**Comparing crystals of space group Cm by band gap, mean nearest-neighbour distance and density**

Using r2SCAN in VASP 6.6.1, we calculated the band gap, mean nearest-neighbour distance and density of 9 crystals of space group Cm, and the results are collected in the table below.

| crystal | band gap (eV) | mean nearest-neighbour distance (Å) | density (g/cm³) |
|---|---|---|---|
| Al3GaS6 | 2.1 | 2.284 | 3.0 |
| MgZnSiO4 | 3.0 | 1.731 | 3.9 |
| CaMg2CdTe4 | 2.3 | 2.835 | 4.0 |
| Si3Ge4C | 0.0 | 2.181 | 4.3 |
| AlIn5SbAs3P2 | 0.2 | 2.566 | 5.1 |
| Si4Ge3SnPbC3 | 0.0 | 2.085 | 5.5 |
| MgCd2HgSe4 | 1.0 | 2.620 | 5.6 |
| Zr3NbWMoN6 | 0.0 | 2.201 | 8.8 |
| NbPdW2Si5 | 0.0 | 2.580 | 9.2 |

The mean nearest-neighbour distance and the density show no clear relation to each other here. For mean nearest-neighbour distance, CaMg2CdTe4 sits at the upper end of the table with 2.835 Å and MgZnSiO4 at the lower end with 1.731 Å. With a mean nearest-neighbour distance of 2.181 Å, Si3Ge4C nearly matches Zr3NbWMoN6 at 2.201 Å, yet the two part company on density, with 4.3 g/cm³ and 8.8 g/cm³.